This page gathers minimum direct gaps for 8 crystals of space group C222. None of these numbers are measured. They come from HSE06@PBE calculations run in GPAW 26.7.0. Before running these calculations, we relaxed all structures with PBEsol. Unlike the other columns, the mean atomic mass is taken from the formula and not from the calculations.

| crystal | mean atomic mass (u) | minimum direct gap (eV) |
|---|---|---|
| Al3AsP2 | 36.3 | 2.2 |
| Si2CO6 | 18.2 | 8.0 |
| Ge2CO6 | 28.1 | 5.5 |
| Sn2CO6 | 38.4 | 3.6 |
| Zn3Te2S | 80.6 | 2.0 |
| Al2SbAs | 62.7 | 1.7 |
| Al6AsP5 | 32.6 | 2.2 |
| Al2InAs3 | 65.6 | 1.8 |

The minimum direct gap ranges from 1.7 eV for Al2SbAs up to 8.0 eV for Si2CO6. Crystals with a higher mean atomic mass tend to have a smaller minimum direct gap, though not in every case. Compare Zn3Te2S with Al2SbAs: Zn3Te2S has a higher mean atomic mass (80.6 u versus 62.7 u), and still its minimum direct gap of 2.0 eV is larger than the 1.7 eV of Al2SbAs. Crystals that contain oxygen (3 of them) have a mean minimum direct gap of 5.7 eV, whereas the other crystals average 2.0 eV.